# Computed density and lattice parameter a of crystals of space group I4/mcm that contain cobalt

For 7 crystals of space group I4/mcm that contain cobalt, the table gives density and lattice parameter a. The values come from HSE06 calculations run in the unnamed code. Only the mean atomic mass is not calculated. It is fixed by the formula.

```
crystal  density (g/cm³)  mean atomic mass (u)  a (Å)
V2Co               7.314                    54  5.558
CoGe2              8.410                    68  5.695
CoMo2             10.204                    84  5.848
Ta2Co             15.293                   140  6.043
Hf2Co             12.826                   139  6.210
CoSn2              9.269                    99  6.267
CoPb2             12.895                   158  6.589
```

On the whole, mean atomic mass follows lattice parameter a: where the lattice parameter a is larger, the mean atomic mass tends to be higher. Compare CoSn2 with Ta2Co. CoSn2 has the larger lattice parameter a, 6.267 Å against 6.043 Å, and still its mean atomic mass of 99 u is lower than the 140 u of Ta2Co.